Listed below are the net spin moment per atom and Fermi velocity of 7 crystals that contain molybdenum, as calculated with PBE in VASP 6.6.1. Prior to these calculations, the structures were relaxed with PBEsol.

```json
[
  {"crystal": "InFeCuMo", "structure": "P4mm", "net moment per atom (μB)": 0.532, "mean Fermi velocity (×10⁵ m/s)": 3.00},
  {"crystal": "MgFeCuMo", "structure": "P4mm", "net moment per atom (μB)": 0.588, "mean Fermi velocity (×10⁵ m/s)": 3.22},
  {"crystal": "CoNi2Mo", "structure": "F-43m", "net moment per atom (μB)": 0.203, "mean Fermi velocity (×10⁵ m/s)": 1.87},
  {"crystal": "CoCuAgMo", "structure": "F-43m", "net moment per atom (μB)": 0.231, "mean Fermi velocity (×10⁵ m/s)": 1.93},
  {"crystal": "ZnFeCuMo", "structure": "P4mm", "net moment per atom (μB)": 0.596, "mean Fermi velocity (×10⁵ m/s)": 3.49},
  {"crystal": "Co3Mo", "structure": "Cu3Au type", "net moment per atom (μB)": 0.178, "mean Fermi velocity (×10⁵ m/s)": 2.51},
  {"crystal": "Co2RhMo", "structure": "P4/mmm", "net moment per atom (μB)": 0.169, "mean Fermi velocity (×10⁵ m/s)": 2.96}
]
```

A broad positive relation between Fermi velocity and net spin moment per atom is seen: the crystals with a higher Fermi velocity mostly show a larger net spin moment per atom. Counter to the trend, Co2RhMo shows a net spin moment per atom of 0.169 μB, which is smaller than the 0.203 μB found for CoNi2Mo, even though Co2RhMo has the higher Fermi velocity (2.96 ×10⁵ m/s against 1.87 ×10⁵ m/s).